For 11 crystals that contain germanium, the density of states near the Fermi level, density and volume per atom were calculated with PBE. The program used was VASP. The table below shows the results. Unlike the other columns, the mean atomic mass is fixed by the formula and needs no calculation.

| crystal | structure | DOS within 0.2 eV of the Fermi level (states/eV per atom) | mean atomic mass (u) | density (g/cm³) | volume per atom (Å³) |
|---|---|---|---|---|---|
| Pt3SiGe | Cmcm | 0.35 | 137 | 14.2 | 16.045 |
| Si6GeC | P3m1 | 0.10 | 32 | 2.9 | 18.172 |
| Pt4Si3Ge | Pm | 0.25 | 117 | 12.3 | 15.762 |
| Be2Ge | antifluorite | 0.10 | 30 | 3.8 | 13.040 |
| W2Ge | I4/mmm | 0.84 | 147 | 15.6 | 15.636 |
| AgGe2BiP4 | I-4 | 0.14 | 73 | 5.1 | 24.021 |
| WGeO4 | I-4m2 | 0.11 | 53 | 6.2 | 14.322 |
| GeSn | Pmm2 | 0.10 | 96 | 5.3 | 30.047 |
| TiTaSi3Ge | C2 | 0.27 | 64 | 7.2 | 14.869 |
| ZrTiGe2 | Pmmn | 0.43 | 71 | 6.6 | 17.946 |
| NiPdSiGe | Pm | 0.29 | 66 | 7.6 | 14.444 |

The table shows a tendency for the density to increase with the density of states near the Fermi level. Some crystals do not fit this tendency. Compare ZrTiGe2 and Pt4Si3Ge. ZrTiGe2 has the higher density of states near the Fermi level, 0.43 states/eV per atom against 0.25 states/eV per atom. Its density, however, is lower: 6.6 g/cm³ against 12.3 g/cm³.

Volumes calculated with PBE are usually slightly larger than measured ones. The densities are therefore slightly too low.